## Results for point defects in crystals that contain oxygen: maximum atomic spin moment and maximum gap near the Fermi level

For 19 point defects in crystals that contain oxygen, the table gives the maximum atomic spin moment and maximum gap near the Fermi level as we calculate them with PBE, using CP2K 2026.2. The crystal structures come from an earlier relaxation with PBEsol.

```
crystal    crystal structure                                                                 defect  max. spin moment of an atom (μB)  max. gap near the Fermi level (eV)
MgCdSn2O6                 R3                                                               12.5% Al                              0.12                               1.764
Li2TaNbO6                 R3                                       F interstitial, cell of 41 atoms                              0.15                               3.220
ZrHfO4                 P-4m2                                                                 25% Bi                              0.20                               3.178
AlBiO3                   R3c                                             Cd-doped, cell of 40 atoms                              0.20                               2.446
BaO2                    Immm  Ba vacancy, −1.6% biaxial strain in the (100) plane, cell of 23 atoms                              0.21                               2.227
TaNbAl2O8                 Cm                                             Cd-doped, cell of 36 atoms                              0.35                               3.114
Zr3HfO8                 Pmm2                                      Li interstitial, cell of 25 atoms                              0.37                               3.648
SiO2                  P3_121                                                               16.7% Sb                              0.49                               2.574
Y2TaNbO8                  C2                                      Nb interstitial, cell of 25 atoms                              0.51                               2.194
TiGeO3                     –                                      Li-doped, sheet, cell of 30 atoms                              0.69                               0.868
HfTi3O8                   Pm                                              N-doped, cell of 24 atoms                              0.79                               2.046
LuScTa2O8                 P2                                              W-doped, cell of 24 atoms                              0.83                               3.123
GeO2                I4_1/amd                                              N-doped, cell of 30 atoms                              0.83                               1.411
Na3BiO4                 Cmmm                       6.25% N, −0.8% biaxial strain in the (001) plane                              0.91                               0.676
AlGaO3                    Cm                                                                8.33% N                              0.93                               1.924
SnSiO4                C222_1                                                                12.5% P                              0.93                               1.134
Zr2HfTiO8               C222                                                                16.7% V                              1.04                               1.935
NiO                     R-3m                                              N-doped, cell of 28 atoms                              1.40                               0.550
Y2Mn2O7                Fd-3m                                            Y vacancy, cell of 43 atoms                              2.87                               0.497
```

Sorting the rows by maximum atomic spin moment shows that the maximum gap near the Fermi level mostly drops along the way, so a larger maximum atomic spin moment tends to mean a smaller maximum gap near the Fermi level. W-doped LuScTa2O8 and MgCdSn2O6 with 12.5% Al go against this tendency: W-doped LuScTa2O8 has the larger maximum atomic spin moment (0.83 μB against 0.12 μB), yet its maximum gap near the Fermi level is larger, 3.123 eV against 1.764 eV. The maximum atomic spin moment ranges from 0.12 μB for MgCdSn2O6 with 12.5% Al to 2.87 μB for the Y vacancy in Y2Mn2O7.